**Computed work function, mean nearest-neighbour distance and surface energy for films that contain silicon**

The work function, mean nearest-neighbour distance and surface energy of 6 films that contain silicon were computed with optB88-vdW. CP2K was used for all runs, and the table shows the results.

```
crystal	crystal structure	film	work function (eV)	mean nearest-neighbour distance (Å)	surface energy (J/m²)
Si2GeC(11-20)	P6_3mc	5.1 Å	4.8	2.000	0.786
PdSi(001)	Pnma	9.1 Å	4.7	2.445	1.656
ZrSi(100)	Pnma	3.5 Å	3.4	2.578	2.383
SrSi2(100)	I4_1/amd	4.4 Å	3.1	2.572	0.950
HfSi(100)	Pnma	6.9 Å	3.1	2.554	2.581
LiYSi(10-10)	P-62m	12.0 Å	3.1	2.758	1.460
```

At the top of the range in mean nearest-neighbour distance is LiYSi(10-10), with 2.758 Å. At the bottom is Si2GeC(11-20), with 2.000 Å. Crystals with a larger mean nearest-neighbour distance mostly have a smaller work function. ZrSi(100) and HfSi(100) break the tendency. With 2.578 Å, ZrSi(100) has a larger mean nearest-neighbour distance than HfSi(100), which has 2.554 Å. Yet the work function of ZrSi(100), 3.4 eV, is larger than that of HfSi(100), 3.1 eV.